Results for crystals of space group Amm2 that contain molybdenum: minimum optical phonon frequency, density, shear modulus and maximum zone-centre phonon frequency without LO shift

This table collects minimum optical phonon frequency, density, shear modulus and maximum zone-centre phonon frequency without LO shift for 8 crystals of space group Amm2 that contain molybdenum, all obtained from SevenNet-0 calculations in SevenNet 0.13.0.

| crystal | min. optical phonon at Γ (cm⁻¹) | density (g/cm³) | shear modulus (GPa) | max. phonon at Γ, no LO shift (cm⁻¹) |
|---|---|---|---|---|
| Mo2Si3Ge | 90.21 | 6.9 | 52.67 | 338.7 |
| TaCo5IrMo | 67.85 | 12.8 | 51.49 | 241.1 |
| IrMoO5 | 81.82 | 6.4 | 41.36 | 750.2 |
| TaNbW2Mo2 | 64.87 | 13.8 | 31.27 | 197.8 |
| Nb3Mo2C2N3 | 72.65 | 8.1 | 128.35 | 617.7 |
| WMoSi3Ge | 72.74 | 8.6 | 54.94 | 339.0 |
| Nb3Mo2CN4 | 81.66 | 8.2 | 128.04 | 533.9 |
| CoCu2Mo | 76.74 | 9.3 | 43.98 | 284.8 |

The maximum zone-centre phonon frequency without LO shift is highest for IrMoO5, at 750.2 cm⁻¹, and lowest for TaNbW2Mo2, at 197.8 cm⁻¹. Most crystals with a higher density show a lower maximum zone-centre phonon frequency without LO shift. The tendency does not hold for Nb3Mo2CN4 and Mo2Si3Ge. Although Nb3Mo2CN4 has the higher density, 8.2 g/cm³ against 6.9 g/cm³, its maximum zone-centre phonon frequency without LO shift of 533.9 cm⁻¹ is higher than the 338.7 cm⁻¹ of Mo2Si3Ge. These calculations do not show whether all of these crystals can be made. Some exist only on paper.